Calculated maximum atomic spin moments of crystals that contain niobium

We calculated the maximum atomic spin moments for 6 crystals that contain niobium using PBE+rVV10L in VASP 6.6.1, and the results are gathered in the table. Structures were relaxed with PBE first, and the properties were then calculated on those fixed structures with a different method. Unlike the other columns, the mean atomic mass comes from the formula alone and needs no calculation.

| crystal | structure | mean atomic mass (u) | max. spin moment of an atom (μB) |
|---|---|---|---|
| NbVO4 | I-4m2 | 34.6 | 1.69 |
| Sr2NbFeO6 | P4/mmm | 42.0 | 3.24 |
| Sr2NbRuO6 | P4/mmm | 46.5 | 0.89 |
| NbCrP | Pnma | 58.6 | 1.41 |
| TiNb3Co8 | P-4m2 | 66.5 | 0.36 |
| Ti2TaNbCo8 | P3m1 | 70.1 | 0.82 |

Looking down the table, you will see that a lower mean atomic mass mostly comes with a larger maximum atomic spin moment, although not in every case. The trend does not hold for Sr2NbFeO6 compared with NbVO4. Although Sr2NbFeO6 has the larger maximum atomic spin moment, 3.24 μB against 1.69 μB, its mean atomic mass of 42.0 u is higher than the 34.6 u of NbVO4.

The 3 crystals that contain oxygen have a mean maximum atomic spin moment of 1.94 μB. The others average 0.86 μB. At 3.24 μB, Sr2NbFeO6 tops the table in maximum atomic spin moment, while TiNb3Co8 sits at the bottom with 0.36 μB.